## Selenium-doped crystals and their gap between filled and empty levels and change in volume per atom

Each row is one of 8 selenium-doped crystals. The columns give the gap between filled and empty levels and change in volume per atom. These were calculated in the unnamed plane-wave code with r2SCAN+rVV10.

| crystal | crystal structure | defect | gap between filled and empty levels (eV) | change in volume (%) |
|---|---|---|---|---|
| InSb | zinc blende | Se-doped, cell of 32 atoms | 0.0 | 0.0 |
| YScPt2Bi2 | P-4m2 | Se-doped, cell of 24 atoms | 0.0 | -1.0 |
| SiGe | zinc blende | Se-doped, cell of 54 atoms | 0.0 | 0.6 |
| C | R-3m | Se-doped, cell of 52 atoms | 0.1 | 8.2 |
| Mo4Te5S3 | Cm | Se-doped, cell of 24 atoms | 0.7 | 0.8 |
| YVO4 | I4_1/a | Se-doped, cell of 24 atoms | 1.5 | 6.2 |
| SiN2 | Pa-3 | Se-doped, cell of 48 atoms | 2.5 | 2.6 |
| Y2O3 | P-3m1 | Se-doped, cell of 45 atoms | 4.0 | 3.6 |

The change in volume per atom is largest for Se-doped C (8.2 %) and smallest for Se-doped YScPt2Bi2 (-1.0 %). The gap between filled and empty levels and the change in volume per atom tend to rise together. A larger gap between filled and empty levels mostly goes with a larger change in volume per atom. Se-doped SiN2 is an exception. Its gap between filled and empty levels is larger than that of Se-doped C (2.5 eV against 0.1 eV). But its change in volume per atom is smaller: 2.6 % against 8.2 %.